The maximum gap near the Fermi level and outward shift of the neighbours of 12 point defects in crystals that contain aluminium appear in the table that follows. They come from calculations with PBE, carried out in VASP.

```
crystal     crystal structure                                                                        defect  max. gap near the Fermi level (eV)  mean outward shift of neighbours (Å)
AlGaInSb3                P3m1                          Sb vacancy (next to 3 Ga and 1 In), cell of 23 atoms                               0.239                                -0.240
Al4As3P                  Pmm2                                                   P vacancy, cell of 31 atoms                               0.702                                -0.196
AlGa2In3P6               P3m1                             Ga-on-In antisite (site 3 of 3), cell of 36 atoms                               0.726                                -0.139
Y3Sc2AlN6                P3m1                              Sc-on-Y antisite (site 2 of 3), cell of 36 atoms                               0.231                                -0.067
Al3In3As5P               Pmm2                             As-on-In antisite (site 2 of 3), cell of 24 atoms                               0.352                                -0.011
Sc2Al3InN6               Amm2                                     N vacancy (site 2 of 6), cell of 23 atoms                               0.803                                 0.004
Al3InN4                  P3m1                                     N vacancy (site 1 of 4), cell of 31 atoms                               1.387                                 0.012
GaAlN2                   C222  Ga-on-Al antisite, −0.5% biaxial strain in the (110) plane, cell of 32 atoms                               2.582                                 0.056
AlGaCu2O4               P-3m1                                           Ga-on-Al antisite, cell of 32 atoms                               1.154                                 0.058
AlGa2InO6                  Cm                                    Ga vacancy (site 2 of 2), cell of 29 atoms                               1.721                                 0.068
AlGaInN3                   Cm                             In-on-Ga antisite (site 1 of 2), cell of 36 atoms                               1.181                                 0.150
Al2O3                    C2/m                                    Al vacancy (6-fold site), cell of 29 atoms                               4.602                                 0.216
```

Of all the crystals listed, the Al vacancy in Al2O3 has the largest outward shift of the neighbours (0.216 Å) and the Sb vacancy in AlGaInSb3 the smallest (-0.240 Å). Crystals with a larger outward shift of the neighbours tend, on the whole, to have a larger maximum gap near the Fermi level as well. This does not hold for every pair. Although the outward shift of the neighbours of the In-on-Ga antisite in AlGaInN3 (0.150 Å) is larger than that of the Ga-on-Al antisite in GaAlN2 (0.056 Å), the maximum gap near the Fermi level of the In-on-Ga antisite in AlGaInN3 is smaller: 1.181 eV against 2.582 eV. The 3 crystals that contain oxygen have a mean outward shift of the neighbours of 0.114 Å, while the others average -0.048 Å.